Calculated formation energy and volume per atom of crystals of space group Cm

Table 1 lists the formation energy and volume per atom of 18 crystals of space group Cm. I calculated all values with SevenNet-0 in SevenNet 0.13.0.

```
crystal	formation energy (eV/atom)	volume per atom (Å³)
Si3GeSn3Pb2C3	0.53	22.460
Si6GeC3	0.30	14.166
CuAg2SeC3S2N3	0.18	22.147
VMoH	-0.13	10.401
GaInB2N4	-0.21	9.473
Ga2In2SbAs3	-0.21	28.263
Al5Cu3AgAu	-0.22	15.484
AlGa2SbAs2	-0.32	25.589
Al2In3BN6	-0.38	12.356
Al2GaInAsP3	-0.45	22.760
Cd5Te3Se2	-0.54	33.727
ZnCd2HgS4	-0.54	24.889
SiGeN2O	-1.14	13.068
Sc2AlGaN4	-1.27	10.406
Hf2Ti3VN6	-1.65	10.276
In2SiGeO7	-1.97	12.930
ZrHfTiPb3O9	-2.47	14.222
YAl2InO6	-2.67	11.713
```

In this table I find no clear relation between the formation energy and the volume per atom.